Results for crystals of three elements, mean nearest-neighbour distance and density of states near the Fermi level

Below are 18 crystals of three elements with their mean nearest-neighbour distance and density of states near the Fermi level. The values were calculated with PBEsol, using CP2K. The mean atomic masses are taken from the formulas and were not calculated.

```
crystal   structure  mean nearest-neighbour distance (Å)  mean atomic mass (u)  DOS within 0.2 eV of the Fermi level (states/eV per atom)
YPd2Si2      I4/mmm                               2.5306                  71.6                                                        0.5
NiCu4Sn          C2                               2.5566                  71.9                                                        0.4
YNi2P2       I4/mmm                               2.3876                  53.6                                                        0.3
TiMoC2        P-6m2                               2.0623                  42.0                                                        0.4
HfZn2Ge      P4/mmm                               2.7816                  95.5                                                        0.4
LaIr2Si2     I4/mmm                               2.5699                 115.9                                                        0.4
VMoC          I-4m2                               1.9968                  53.0                                                        0.7
CoPd3Si4       P4mm                               2.4067                  61.3                                                        0.2
CuPtW2         Pmm2                               2.6831                 156.6                                                        0.5
TaNbGe         P3m1                               2.6500                 115.5                                                        0.5
CrCdTe2         R3m                               2.7281                 104.9                                                        0.5
TiPbSe3        P4mm                               2.5344                  98.4                                                        0.2
SrCdO2       P4/mmm                               2.4556                  58.0                                                        0.1
MnNi2Sb    P6_3/mmc                               2.5024                  73.5                                                        0.5
FeCo2Si6      P-3m1                               2.3062                  38.0                                                        0.5
BaRu2As2     I4/mmm                               2.6398                  97.9                                                        0.4
MoSi2C3        P3m1                               1.9116                  31.4                                                        0.2
SrPdO2       P4/mmm                               2.1863                  56.5                                                        0.6
```

In most cases, the crystal with the larger mean nearest-neighbour distance also has the higher mean atomic mass. Not every pair follows the tendency. HfZn2Ge has a larger mean nearest-neighbour distance than LaIr2Si2 (2.7816 Å against 2.5699 Å), yet its mean atomic mass of 95.5 u is lower than the 115.9 u of LaIr2Si2. The mean nearest-neighbour distance ranges from 1.9116 Å for MoSi2C3 to 2.7816 Å for HfZn2Ge.